Computed electron affinity, band gap and ionisation energy for films with (100) faces

For 8 films with (100) faces, we calculated the electron affinity, band gap and ionisation energy with PBE0@PBE, using GPAW 26.7.0, and the results are collected in the table below. Before these calculations, the structures had been relaxed with PBE.

```
crystal	crystal structure	film	electron affinity (eV)	band gap (eV)	ionisation energy (eV)
GaIn2N3(100)	Cmc2_1	5.2 Å	4.3	1.8	6.116
SiGe5(100)	I-4m2	8.1 Å, H-capped	2.9	2.4	5.207
K2S3(100)	Cmc2_1	14.7 Å	2.7	3.1	5.765
BeO(100)	P4_2/mnm	4.6 Å	0.9	7.7	8.556
SrZnPF(100)	P4/nmm	6.1 Å	2.5	2.2	4.731
MgZnF4(100)	Cmmm	6.7 Å	4.0	7.5	11.443
SrCaH4(100)	Pmn2_1	3.7 Å	0.9	5.3	6.181
BaBrCl(100)	P4/nmm	4.9 Å	1.6	7.1	8.689
```

Crystals with a larger band gap tend to have a higher ionisation energy as well. An exception is SiGe5(100): its band gap is larger than that of GaIn2N3(100) (2.4 eV against 1.8 eV), yet its ionisation energy is lower (5.207 eV against 6.116 eV).